Crystals of three elements, with net spin moment per atom and density of states near the Fermi level

We calculated the net spin moment per atom and density of states near the Fermi level of 8 crystals of three elements with optB86b-vdW, using VASP. The table collects the results. The geometries come from an earlier relaxation with PBEsol, not from the method used for the values.

| crystal | structure | net moment per atom (μB) | DOS within 0.2 eV of the Fermi level (states/eV per atom) |
|---|---|---|---|
| Mn6GePb | P-6m2 | 1.202 | 1.09 |
| Fe3Co2Pd | P-3m1 | 1.998 | 1.08 |
| Mn3Ga2Fe3 | C2/m | 1.237 | 0.93 |
| MnCoGe | P6_3/mmc | 0.951 | 0.81 |
| BaMn2Si2 | I4/mmm | 0.000 | 0.80 |
| ThCr2Ge2 | I4/mmm | 0.000 | 0.71 |
| Mn3W3B4 | Amm2 | 0.472 | 0.56 |
| LaCo2As2 | I4/mmm | 0.330 | 0.55 |

Crystals with a higher density of states near the Fermi level mostly have a larger net spin moment per atom too. Compare BaMn2Si2 and Mn3W3B4. The density of states near the Fermi level of BaMn2Si2 is higher, 0.80 states/eV per atom against 0.56 states/eV per atom, but its net spin moment per atom is smaller: 0.000 μB against 0.472 μB. MnCoGe (density of states near the Fermi level 0.81 states/eV per atom) and BaMn2Si2 (density of states near the Fermi level 0.80 states/eV per atom) are nearly level in density of states near the Fermi level. In net spin moment per atom they differ clearly, 0.951 μB against 0.000 μB.